# Table of electron affinity, minimum direct gap and ionisation energy for films that contain phosphorus

Electron affinity, minimum direct gap and ionisation energy, calculated with LDA in SIESTA 5.4.2, for 10 films that contain phosphorus. Values are below. Before these runs, all structures were relaxed with PBEsol.

| crystal | crystal structure | film | electron affinity (eV) | minimum direct gap (eV) | ionisation energy (eV) |
|---|---|---|---|---|---|
| PtP2(001) | Pa-3 | 5.7 Å | 5.17 | 0.49 | 5.652 |
| Ga4InP5(11-20) | R3m | 5.9 Å | 5.04 | 0.54 | 5.410 |
| Ga3In2P5(11-20) | R3m | 5.9 Å | 5.02 | 0.60 | 5.447 |
| GaAlP2(11-20) | P3m1 | 5.8 Å | 4.67 | 1.35 | 5.725 |
| Ga2AsP(11-20) | R3m | 7.8 Å | 4.18 | 1.61 | 5.224 |
| InP(110) | zinc blende | 12.5 Å | 4.07 | 1.15 | 5.220 |
| Ga2InP3(100) | I-4m2 | 3.9 Å | 3.77 | 1.57 | 5.347 |
| AlGa2In2P5(11-20) | R3m | 4.0 Å | 3.75 | 2.07 | 5.620 |
| In5As3P2(11-20) | R3m | 4.2 Å | 3.72 | 1.84 | 5.365 |
| CaLiP(10-10) | P-62m | 6.0 Å | 1.90 | 0.88 | 2.777 |

Trend: larger minimum direct gap, smaller electron affinity. It holds for most rows, not all. One case that does not fit: Ga2AsP(11-20) against CaLiP(10-10). The minimum direct gap of Ga2AsP(11-20) is larger (1.61 eV against 0.88 eV). Its electron affinity is larger (4.18 eV against 1.90 eV). Largest value of minimum direct gap is for AlGa2In2P5(11-20) (2.07 eV). Smallest is for PtP2(001) (0.49 eV).